We calculated the effective electron mass and minimum direct gap of 6 crystals that contain tellurium. The method was LAK, and the program was VASP. The results fill the table below. Before these calculations, the structures had been relaxed with PBE+D3(BJ).

| crystal | structure | electron mass (mₑ) | minimum direct gap (eV) |
|---|---|---|---|
| GaIn3TeSe3 | P3m1 | 0.1 | 0.76 |
| In4TeSeS2 | P3m1 | 0.1 | 0.87 |
| MoTeSe | P6_3mc | 0.5 | 1.45 |
| Y4TeSeO4 | C2/m | 2.4 | 2.12 |
| GaIn3TeSe3 | Cm | 0.1 | 1.00 |
| Al4TeSeS2 | P3m1 | 0.8 | 2.05 |

Y4TeSeO4 has the largest minimum direct gap in the table, at 2.12 eV. GaIn3TeSe3 (P3m1) has the smallest, at 0.76 eV. The minimum direct gap and the effective electron mass tend to rise together. Where the minimum direct gap is larger, the effective electron mass is usually larger too. 3 crystals in the table contain indium. Their mean minimum direct gap is 0.88 eV. For the rest, it is 1.87 eV. One caution applies. Some of these crystals exist only on paper, and calculations like these do not reveal which ones can be made.